Crystals that contain sodium: density, formation energy and mean nearest-neighbour distance

This table brings together 15 crystals that contain sodium and reports their density, formation energy and mean nearest-neighbour distance, which we compute with PBEsol in ABINIT.

| crystal | structure | density (g/cm³) | formation energy (eV/atom) | mean nearest-neighbour distance (Å) |
|---|---|---|---|---|
| NaLiTa2O6 | Amm2 | 6.65 | -2.6952 | 1.9707 |
| NaSi2N3 | Cmc2_1 | 3.16 | -1.1811 | 1.8296 |
| Na5Mg | P-62m | 1.17 | 0.0589 | 3.5213 |
| BaNaHfNbO6 | F-43m | 6.57 | -2.9978 | 2.1713 |
| NaLiAl2O4 | C222_1 | 2.65 | -2.6606 | 1.8479 |
| Na2NbBiO6 | R3 | 5.89 | -1.8201 | 2.0569 |
| NaNbO3 | P4mm | 4.40 | -2.5486 | 2.0377 |
| NaLiTa2O6 | R3 | 7.20 | -2.7378 | 1.9820 |
| NaSi | CsCl type | 2.17 | 0.4559 | 2.9404 |
| NaLiLu2O4 | I-4m2 | 7.59 | -2.9077 | 2.2222 |
| Na2TaNbO6 | R-3 | 5.85 | -2.6402 | 2.0606 |
| NaTaO3 | cubic perovskite | 6.79 | -2.7078 | 2.1383 |
| Na3LiO2 | Pn-3m | 2.34 | -1.2873 | 2.3182 |
| BaNaNbSnO6 | F-43m | 5.89 | -2.4106 | 2.1626 |
| Na2BrF | P4/mmm | 2.92 | -2.0050 | 2.7208 |

At the top of the range in density stands NaLiLu2O4 with 7.59 g/cm³. At the bottom stands Na5Mg with 1.17 g/cm³. As a rule, the crystals with the higher density show the lower formation energy. Compare Na2NbBiO6 with NaLiAl2O4: the density of Na2NbBiO6, 5.89 g/cm³, exceeds that of NaLiAl2O4, 2.65 g/cm³, yet the formation energy of Na2NbBiO6, -1.8201 eV/atom, is higher than the -2.6606 eV/atom of NaLiAl2O4. Averaged over the 11 crystals that contain oxygen, the density comes to 5.62 g/cm³, compared with 2.35 g/cm³ for the rest.

Some of these crystals exist only on paper, and calculations of this kind do not show whether all of them can be made.